**Results for crystals of space group P4_2/mnm: calculated density, formation energy and mean nearest-neighbour distance**

Calculations with PET-OMat-S in UPET provided the density, formation energy and mean nearest-neighbour distance of 6 crystals of space group P4_2/mnm, which are presented in the following table.

| crystal | density (g/cm³) | formation energy (eV/atom) | mean nearest-neighbour distance (Å) |
|---|---|---|---|
| HfNi4P2 | 9.29 | -0.783 | 2.3113 |
| ZrNi4As2 | 8.42 | -0.550 | 2.4191 |
| HfNi4As2 | 10.06 | -0.492 | 2.4086 |
| Ga3Co | 6.97 | -0.256 | 2.3784 |
| Ga3Fe | 6.85 | -0.231 | 2.3790 |
| CoGe3 | 6.65 | 0.101 | 2.3449 |

The formation energy ranges from -0.783 eV/atom for HfNi4P2 to 0.101 eV/atom for CoGe3. Crystals with a higher formation energy tend to have a lower density, although the trend is not without exceptions. HfNi4As2 and HfNi4P2 go against this tendency. HfNi4As2 has the higher formation energy of the two (-0.492 eV/atom against -0.783 eV/atom). Yet its density is higher: 10.06 g/cm³ against 9.29 g/cm³. Crystals that contain nickel, 3 in number, show a mean formation energy of -0.608 eV/atom, while the others show -0.129 eV/atom.